## Formation energies across crystals of space group R-3m

I ran RPA@r2SCAN calculations in VASP for 11 crystals of space group R-3m, and the table collects the resulting formation energies. For the structures themselves, a relaxation with r2SCAN was done first, and these calculations start from it. Unlike the other columns, the mean atomic mass does not depend on the calculations. It is given by the formula.

| crystal | formation energy (eV/atom) | mean atomic mass (u) |
|---|---|---|
| LiNiO2 | −1.21 | 24.4 |
| ZnCN2 | −0.01 | 26.4 |
| ZnSiN2 | −0.48 | 30.4 |
| CdCN2 | 0.11 | 38.1 |
| VGaO2 | −1.84 | 38.2 |
| ZnGeN2 | 0.10 | 41.5 |
| NbVC2 | −0.54 | 42.0 |
| CdSiN2 | 0.43 | 42.1 |
| ZnSnN2 | 0.12 | 53.0 |
| TaB2 | −0.69 | 67.5 |
| PdPt | −0.08 | 150.8 |

The highest formation energy in the table belongs to CdSiN2 (0.43 eV/atom), and the lowest to VGaO2 (−1.84 eV/atom). Comparing the formation energy with the mean atomic mass across the table, no obvious trend shows up. Among the crystals, 6 contain nitrogen. Their average formation energy is 0.05 eV/atom, against −0.87 eV/atom for the rest of the table.